Calculated in-plane Young's modulus and mean nearest-neighbour distance for single layers

Here you find 13 single layers, each with its in-plane Young's modulus and mean nearest-neighbour distance. These numbers come from PBE calculations run in GPAW.

```
crystal	in-plane Young's modulus (N/m)	mean nearest-neighbour distance (Å)
Ta2CS2	215	2.343
CdGeCl6	15	2.378
FeCl2	35	2.472
GeSn2S6	71	2.483
W2MoTe3S3	106	2.527
GaTlSeS	49	2.560
InCuSe2	19	2.635
CdSnTeSe	16	2.715
WMoTe4	83	2.749
NbMoTe4	55	2.776
ScBiTeSe2	62	2.817
CaBr2	20	2.929
SnBi2Te4	69	3.123
```

The mean nearest-neighbour distance does not follow the in-plane Young's modulus in any clear way in this set. The mean nearest-neighbour distance is largest for SnBi2Te4 (3.123 Å) and smallest for Ta2CS2 (2.343 Å).